The table below lists band gap, mean nearest-neighbour distance and birefringence for 7 crystals that contain oxygen, all calculated with r2SCAN in the unnamed plane-wave code.

| crystal | structure | band gap (eV) | mean nearest-neighbour distance (Å) | birefringence, extraordinary less ordinary index |
|---|---|---|---|---|
| HfSiO4 | I4_1md | 4.0 | 1.80 | 0.07 |
| ZrTiO4 | I4_1md | 2.7 | 1.97 | 0.16 |
| Ba2SnO4 | I4/mmm | 3.5 | 2.23 | 0.03 |
| Ba2TaAlO6 | Fm-3m | 4.1 | 2.15 | 0.00 |
| Sr2NbInO6 | Fm-3m | 4.2 | 2.17 | 0.00 |
| SrGa2Ge2O8 | P-3 | 3.7 | 1.81 | 0.00 |
| ThZr2O6 | P-31m | 4.7 | 2.13 | −0.13 |

For the birefringence, the extremes are ZrTiO4 (0.16) and ThZr2O6 (-0.13). The birefringence and the band gap tend to move in opposite directions: where the birefringence is higher, the band gap is mostly smaller. The tendency does not hold for HfSiO4 compared with Ba2SnO4. Although the birefringence of HfSiO4 is higher, at 0.07 against 0.03, its band gap of 4.0 eV is larger than the 3.5 eV of Ba2SnO4.